Below, the table shows the lattice parameter a and density of 6 crystals of space group C2 that contain sulfur, as we calculate them with PBE in Quantum ESPRESSO 7.5.

| crystal | a (Å) | density (g/cm³) |
|---|---|---|
| In2Cu2Se3S | 12.998 | 5.33 |
| Ge4Se5S3 | 11.250 | 3.85 |
| Ge2Se3S | 11.097 | 4.01 |
| K2Hg3Ge2S8 | 9.855 | 4.28 |
| SiGe3S8 | 8.468 | 2.82 |
| In2CuAgSe2S2 | 8.221 | 5.14 |

At 12.998 Å, the lattice parameter a of In2Cu2Se3S is the largest lattice parameter a in the table. The smallest lattice parameter a belongs to In2CuAgSe2S2, with 8.221 Å. In this table, the density and the lattice parameter a show no clear relation.